The table that follows gives calculated values of shear modulus, Debye temperature and formation energy for 16 crystals of four elements. All calculations were run in UPET with PET-OMat-S.

```
crystal       structure  shear modulus (GPa)  elastic Debye temperature (K)  formation energy (eV/atom)
CoCuAgSn           Pmmm                   35                         258.48                        0.14
MnFe2Co2Ni7        Pmmm                   89                         477.74                       -0.07
ZnAg2SiTe4          I-4                   16                         180.22                       -0.20
In2Ni3PBr           R3m                   33                         276.59                       -0.24
Co3Ni5Si2Ge2       P3m1                   51                         373.12                       -0.32
CoNi2Sn2S2         C2/m                   38                         307.71                       -0.37
V3Al2WC2           P3m1                  121                         594.39                       -0.44
YMgCdAu           F-43m                   20                         188.14                       -0.55
MgZnCd2Te4         Pmm2                   14                         172.67                       -0.56
Al2GaP2N             Cm                   58                         542.62                       -0.61
Zn4TeSe2S            Pm                   25                         260.18                       -0.64
Hf3Co3Si2Ge         P-6                   87                         389.42                       -0.74
Nb3V2CN4           R-3m                   95                         556.39                       -0.83
ScAl2GaN4        P4/mmm                  157                         879.77                       -1.03
Sc3Al2InN6           Cm                  128                         757.95                       -1.23
LiScTeS            Pmm2                   30                         327.11                       -1.32
```

Crystals with a higher Debye temperature tend to have a higher shear modulus as well. The tendency is not without exceptions. Thus LiScTeS has a higher Debye temperature than CoCuAgSn (327.11 K against 258.48 K), yet its shear modulus is lower: 30 GPa compared with 35 GPa. The Debye temperature ranges from 172.67 K for MgZnCd2Te4 to 879.77 K for ScAl2GaN4.